The entries in the table are the density and band gap of 8 crystals of space group P6_3mc, computed with PBE in the unnamed plane-wave code. The mean atomic mass is simply obtained from the formula, whereas the other values come from the calculations.

\begin{tabular}{lrrr}
\hline
crystal & density (g/cm³) & band gap (eV) & mean atomic mass (u) \\
\hline
W2Se & 13.37 & 0.00 & 148.9 \\
Ge2Sn & 6.16 & 0.00 & 88.0 \\
Al2GaSb3 & 4.50 & 0.32 & 81.5 \\
Ga2F & 5.21 & 0.00 & 52.8 \\
Zr2AlN3 & 5.00 & 0.00 & 41.9 \\
ZnO & 5.48 & 0.69 & 40.7 \\
Al2GaP3 & 2.87 & 1.51 & 36.1 \\
LiGeN & 4.18 & 1.45 & 31.2 \\
\hline
\end{tabular}

Crystals with a larger band gap tend to have a lower mean atomic mass, although the trend is not without exceptions. An exception is found in Al2GaSb3 and Zr2AlN3, where the crystal with the larger band gap, Al2GaSb3 (0.32 eV against 0.00 eV), has the higher mean atomic mass, 81.5 u against 41.9 u.